# A computational survey of net spin moment per atom and volume per atom in crystals that contain selenium

We report the net spin moment per atom and volume per atom of 10 crystals that contain selenium, calculated at the PBEsol level with VASP.

| crystal | structure | net moment per atom (μB) | volume per atom (Å³) |
|---|---|---|---|
| Mn4Hg2SeS5 | P3m1 | 1.7 | 23.131 |
| MnZnSe2 | P-6m2 | 1.2 | 22.566 |
| Zn2Co2TeSeO2 | P3m1 | 0.7 | 16.495 |
| V2SeO2 | I4_1md | 0.5 | 14.326 |
| Nb3MnSe6 | P6_322 | 0.4 | 19.581 |
| FeCu3Se2S2 | P-42m | 0.4 | 19.092 |
| GaIn2FeSe6 | P-6m2 | 0.3 | 23.394 |
| GaMo4Se8 | F-43m | 0.1 | 19.949 |
| TiTlSeO | Pmm2 | 0.1 | 22.175 |
| Co3Se4 | C2/m | 0.0 | 15.297 |

Values of the volume per atom range from 14.326 Å³ for V2SeO2 to 23.394 Å³ for GaIn2FeSe6. The data provide no clear evidence of a correlation between the net spin moment per atom and the volume per atom.

These calculations give no indication of whether each crystal can be synthesised, and some of them have so far been proposed only on paper.